Calculated band gap on the k-point mesh, net spin moment per atom and formation energy of crystals that contain manganese

The following band gap on the k-point mesh, net spin moment per atom and formation energy of 9 crystals that contain manganese come from calculations I ran in VASP with PBE+U. Gaps under 0.1 eV are given as zero. The mean atomic mass is not a calculated result but follows directly from the formula.

<table>
<tr><th>crystal</th><th>structure</th><th>gap on the k-point mesh (eV)</th><th>mean atomic mass (u)</th><th>net moment per atom (μB)</th><th>formation energy (eV/atom)</th></tr>
<tr><td>LiMnOF2</td><td>C2/c</td><td>1.11</td><td>23.2</td><td>0.800</td><td>-2.695</td></tr>
<tr><td>NaMn3Fe4O12</td><td>Im-3</td><td>0.00</td><td>30.2</td><td>1.500</td><td>-1.724</td></tr>
<tr><td>MnCuO3</td><td>R-3</td><td>0.00</td><td>33.3</td><td>0.400</td><td>-1.429</td></tr>
<tr><td>Mn7CdO12</td><td>Im-3</td><td>0.00</td><td>34.4</td><td>1.350</td><td>-1.891</td></tr>
<tr><td>Sr2TiMnO6</td><td>Fm-3m</td><td>1.50</td><td>37.4</td><td>0.000</td><td>-3.033</td></tr>
<tr><td>MnAgF3</td><td>R-3</td><td>1.49</td><td>44.0</td><td>0.000</td><td>-2.243</td></tr>
<tr><td>MnBBiO4</td><td>Cmce</td><td>2.57</td><td>48.4</td><td>0.000</td><td>-2.154</td></tr>
<tr><td>Rb5Mn2FeO6</td><td>I-42d</td><td>0.96</td><td>49.2</td><td>0.357</td><td>-1.610</td></tr>
<tr><td>Ba3MnO4F</td><td>C2/c</td><td>1.46</td><td>61.1</td><td>0.444</td><td>-2.913</td></tr>
</table>

Crystals with a larger band gap on the k-point mesh mostly have a smaller net spin moment per atom. LiMnOF2 goes against this. Its band gap on the k-point mesh is larger than that of MnCuO3 (1.11 eV against 0.00 eV), yet its net spin moment per atom is larger (0.800 μB against 0.400 μB).